## Computed elastic constant C11 and Poisson's ratio of selected crystals of four elements

The table lists the elastic constant C11 and Poisson's ratio of 18 crystals of four elements, calculated with SevenNet-l3i5 in SevenNet 0.13.0. Mean atomic mass is taken from the formula, not from the calculations.

```
crystal,structure,C11 (GPa),mean atomic mass (u),Poisson's ratio
AlInBiP,P3m1,60.65,95.44,0.314
TiAlBi2O6,P4/mmm,278.22,58.88,0.348
Al3GaIn4S12,R3,131.50,49.73,0.364
Sr3Zr2SnO9,P4/mmm,303.54,47.20,0.259
InAuPdSn,P3m1,93.44,134.23,0.410
MgCdSn2O6,R3,250.41,47.01,0.317
SnPbSO2,P4/mmm,215.44,77.99,0.280
Ti2SnPb3O9,P4mm,169.65,65.34,0.363
HgGeSnO,R3m,55.05,101.98,0.380
SrHf2CdO6,Fm-3m,333.82,65.30,0.288
Mg6Te4SeS,P3,55.93,63.94,0.324
KLaRu2O6,P4/mmm,270.53,47.61,0.343
AlGaInN3,I4mm,416.96,42.26,0.315
YSc2GaN4,I4/mmm,316.72,38.07,0.256
CaZrNi2Sb2,R3m,136.58,82.03,0.324
Sr3ZrTi2O9,P-3m1,277.72,39.59,0.261
Al2GaInO6,P-3m1,295.01,33.45,0.304
BaSrZr2O6,Fm-3m,302.19,50.34,0.257
```

- The highest Poisson's ratio belongs to InAuPdSn, at 0.410. The lowest Poisson's ratio belongs to YSc2GaN4, at 0.256.
- In most cases, the elastic constant C11 is lower where the Poisson's ratio is higher.
- TiAlBi2O6 runs against this: its Poisson's ratio is higher than that of AlInBiP (0.348 against 0.314), yet its elastic constant C11 is higher (278.22 GPa against 60.65 GPa).
- Averaged over the 4 crystals that contain strontium, the Poisson's ratio is 0.266. Averaged over the others, it is 0.332.